# Effective electron mass and effective hole mass for a set of crystals that contain indium

The effective electron mass and effective hole mass of 6 crystals that contain indium are listed below. They were computed with SIESTA, using vdW-DF-cx. All structures had first been relaxed with PBE.

```
crystal           electron mass (mₑ)  hole mass (mₑ)
Sc2AlGaInN5 (Cm)                0.53            0.49
Ga3InN4 (Pc)                    0.10            0.30
Sc5InN6 (Cmmm)                  0.27            0.33
ScAlInN3 (Cc)                   0.34            1.03
Sc2Ga2InN5 (Cm)                 0.20            0.49
Al2In2BN5 (R3m)                 0.16            0.48
```

The effective hole mass and the effective electron mass tend to rise together. Where the effective hole mass is larger, the effective electron mass is mostly larger too. ScAlInN3 and Sc2AlGaInN5 go against this tendency. The effective hole mass of ScAlInN3 is larger, 1.03 mₑ against 0.49 mₑ. Yet its effective electron mass is smaller, 0.34 mₑ against 0.53 mₑ. Of all crystals in the table, Sc2AlGaInN5 has the largest effective electron mass, at 0.53 mₑ. The smallest effective electron mass belongs to Ga3InN4, at 0.10 mₑ.